Results for crystals of space group P6_3/mmc that contain sulfur (minimum optical phonon frequency, band gap and lattice parameter c)

What follows are calculated minimum optical phonon frequency, band gap and lattice parameter c for 9 crystals of space group P6_3/mmc that contain sulfur. I did the calculations in the unnamed code at the rVV10 level.

| crystal | min. optical phonon at Γ (cm⁻¹) | band gap (eV) | c (Å) |
|---|---|---|---|
| MoS2 | 29.4 | 0.83 | 12.422 |
| TaS2 | 18.1 | 0.00 | 12.353 |
| GaS | 24.0 | 1.07 | 15.404 |
| VS2 | 28.8 | 0.00 | 12.058 |
| WS2 | 23.9 | 0.94 | 12.478 |
| AlS | 27.2 | 1.53 | 15.758 |
| TiS2 | 24.5 | 0.00 | 11.961 |
| SnS2 | -104.7 | 0.00 | 11.873 |
| InS | 23.7 | 0.29 | 16.051 |

- For the series AlS 1.53 eV, GaS 1.07 eV, InS 0.29 eV, the band gap decreases at each step down the group.
- There is a loose tendency for crystals with a larger band gap to have a larger lattice parameter c too.
- I'd point out GaS and InS as a counterexample. GaS has a band gap of 1.07 eV and InS one of 0.29 eV, while their lattice parameters c are 15.404 Å and 16.051 Å, so the lattice parameter c of GaS is smaller.

A quick word on the phonon frequencies in the table: where a value is negative, it stands for an imaginary frequency, and that tells us the structure isn't stable as it stands.